### Point defects in crystals that contain carbon: maximum shift of a host atom, density of states near the Fermi level, defect formation energy and outward shift of the neighbours

The values of maximum shift of a host atom, density of states near the Fermi level, defect formation energy and outward shift of the neighbours in the table come from PBE calculations in CP2K on 8 point defects in crystals that contain carbon.

| crystal | crystal structure | defect | max. shift of a host atom (Å) | DOS within 0.4 eV of the Fermi level (states/eV per atom) | defect formation energy (eV) | mean outward shift of neighbours (Å) |
|---|---|---|---|---|---|---|
| Si2GeC | P3m1 | Ge vacancy (site 3 of 3), cell of 35 atoms | 0.608 | 0.156 | -1.253 | -0.538 |
| Si4GeC | Imm2 | Si vacancy (site 1 of 4), cell of 29 atoms | 0.533 | 0.062 | 1.290 | -0.408 |
| Ge3C | P3m1 | C vacancy (site 1 of 2), cell of 31 atoms | 0.524 | 0.194 | -0.624 | -0.139 |
| Si2Ge3C | Cm | Si vacancy (next to 1 C), cell of 35 atoms | 0.403 | 0.201 | 2.056 | 0.340 |
| Si3Ge4C | P3m1 | Si vacancy (site 1 of 3), cell of 31 atoms | 0.368 | 0.140 | 1.814 | -0.086 |
| Si5Ge2C3 | R3m | Ge-on-Si antisite (site 1 of 5), cell of 30 atoms | 0.148 | 0.233 | 0.729 | 0.081 |
| TaC | P6_3mc | Ta vacancy (site 1 of 2), cell of 31 atoms | 0.109 | 0.377 | 4.179 | 0.094 |
| NbW2CN2 | P3m1 | W vacancy (next to 3 C and 3 N), cell of 23 atoms | 0.095 | 0.313 | 2.701 | 0.066 |

The Si vacancy in Si2Ge3C shows the largest outward shift of the neighbours in the table (0.340 Å), while the Ge vacancy in Si2GeC shows the smallest (-0.538 Å). Where the defect formation energy is higher, the outward shift of the neighbours is usually larger too. One exception involves the Si vacancy in Si3Ge4C and the Ge-on-Si antisite in Si5Ge2C3. The defect formation energy of the Si vacancy in Si3Ge4C is higher (1.814 eV against 0.729 eV), but its outward shift of the neighbours is smaller (-0.086 Å against 0.081 Å). Each defect is neutral, and its energy counts atoms exchanged with the pure elements.